# Formation energy, density and mean nearest-neighbour distance for a set of crystals that contain boron

This table gives the formation energy, density and mean nearest-neighbour distance for 7 crystals that contain boron. The values come from calculations with PET-OMat-S, done in UPET. The mean atomic mass in the table was not calculated. It is taken from the formula.

| crystal | structure | formation energy (eV/atom) | density (g/cm³) | mean atomic mass (u) | mean nearest-neighbour distance (Å) |
|---|---|---|---|---|---|
| VBC2 | P6_3mc | 0.438 | 3.93 | 21.44 | 1.749 |
| In3BBiAs3 | Amm2 | 0.201 | 6.60 | 98.63 | 2.510 |
| GaIn3BN5 | R3m | 0.067 | 6.22 | 49.50 | 1.947 |
| RuB4 | Pnnm | -0.003 | 5.82 | 28.86 | 1.803 |
| InAu2BSe4 | I-4 | -0.123 | 7.28 | 104.43 | 2.306 |
| FeB | Pnma | -0.369 | 6.94 | 33.33 | 1.965 |
| LuFe2B2 | I4/mmm | -0.474 | 9.22 | 61.66 | 2.228 |

The density is highest for LuFe2B2, with 9.22 g/cm³. It is lowest for VBC2, with 3.93 g/cm³. As a tendency, the formation energy is lower in crystals whose density is higher. This does not hold for every pair. In3BBiAs3 and RuB4 go against this tendency. The density of In3BBiAs3 is higher, 6.60 g/cm³ against 5.82 g/cm³. Yet its formation energy is higher, 0.201 eV/atom against -0.003 eV/atom.